**Computed elastic constant C44 and minimum optical phonon frequency of selected crystals that contain aluminium**

For this report I calculated the elastic constant C44 and minimum optical phonon frequency of 9 crystals that contain aluminium, using PBE in GPAW 26.7.0, and the results are gathered in the table below.

| crystal | structure | C44 (GPa) | min. optical phonon at Γ (cm⁻¹) |
|---|---|---|---|
| Li2AlGaGe2 | R3m | 41 | 67.8 |
| AlWBi | I4mm | 101 | 113.2 |
| Mn3Zn2Al | P4/mmm | 106 | 110.7 |
| Al3Sb2P | I-4m2 | 41 | 62.4 |
| Al4BiSb3 | P-4m2 | 34 | 45.4 |
| VAlC2 | P3m1 | 67 | 123.9 |
| AlInBAs3 | P3m1 | 33 | 46.3 |
| ScAlO3 | R-3 | 101 | 223.0 |
| BaAl2P2 | P6_3/mmc | 39 | 43.4 |

The elastic constant C44 is highest for Mn3Zn2Al, at 106 GPa, and lowest for AlInBAs3, at 33 GPa. Crystals whose minimum optical phonon frequency is higher mostly turn out to have a higher elastic constant C44 as well. VAlC2 goes against this. Its minimum optical phonon frequency is higher than that of Mn3Zn2Al (123.9 cm⁻¹ against 110.7 cm⁻¹), yet its elastic constant C44 is lower (67 GPa against 106 GPa).